The table lists 8 crystals of four elements with their volume per atom, density and band gap. All values were calculated with N12-SX in VASP.

```
crystal,structure,volume per atom (Å³),density (g/cm³),band gap (eV)
Ca2MgPN,P4/mmm,18.311,2.710,0.318
Ca2MgSbN,P4/mmm,20.407,3.910,0.000
Al3AgAs2Se2,P-4m2,23.746,4.341,2.204
In3AgAs2Se2,P-4m2,28.328,5.569,0.474
KLiZnTe2,I-4m2,28.438,4.282,2.425
KLiMgTe2,I-4m2,30.514,3.543,3.126
KLiHgTe2,I-4m2,31.035,5.370,1.360
KLiCdTe2,I-4m2,31.179,4.406,2.252
```

Of all entries, KLiCdTe2 has the largest volume per atom (31.179 Å³). At the other end stands Ca2MgPN, with 18.311 Å³. On the whole, the volume per atom is larger where the band gap is larger. This is a tendency, not a law. KLiZnTe2 is an exception. Its band gap is larger than that of KLiHgTe2 (2.425 eV against 1.360 eV). Yet its volume per atom, 28.438 Å³, is smaller than that of KLiHgTe2, 31.035 Å³.